### Calculated minimum optical phonon frequency and Young's modulus for crystals of space group Cmmm that contain tungsten

The table below lists the minimum optical phonon frequency and Young's modulus of 10 crystals of space group Cmmm that contain tungsten, calculated with SevenNet-l3i5 in SevenNet.

| crystal | min. optical phonon at Γ (cm⁻¹) | Young's modulus (GPa) |
|---|---|---|
| FeWMoB2 | 105.80 | 293.25 |
| W2MoO9 | -248.48 | 243.38 |
| WMoSi4 | 96.88 | 257.87 |
| MnWMoB2 | 109.24 | 309.79 |
| NbW | 122.28 | 143.92 |
| RuWMoB2 | 84.46 | 269.94 |
| NbV2W3 | 44.97 | 163.75 |
| V3WO8 | -578.29 | 191.66 |
| TaW5 | 86.93 | 231.85 |
| IrWO4 | 107.66 | 208.30 |

Of the crystals in the table, NbW has the highest minimum optical phonon frequency, 122.28 cm⁻¹, and V3WO8 the lowest, -578.29 cm⁻¹. Within this set of crystals, the minimum optical phonon frequency and the Young's modulus vary without any clear connection between them. The crystals FeWMoB2 and IrWO4 have nearly the same minimum optical phonon frequency, 105.80 cm⁻¹ and 107.66 cm⁻¹, yet their Young's modulus differs clearly, at 293.25 GPa for FeWMoB2 and 208.30 GPa for IrWO4. Averaging over the 3 crystals that contain oxygen, we obtain a minimum optical phonon frequency of -239.70 cm⁻¹, whereas the rest of the table gives 92.94 cm⁻¹.

As we read down the table of phonon frequencies, we should keep in mind that a negative value denotes an imaginary frequency, and that this signals an unstable structure in the form considered. Calculations of this type leave open whether all the crystals listed can be made, and some of them have so far existed only on paper.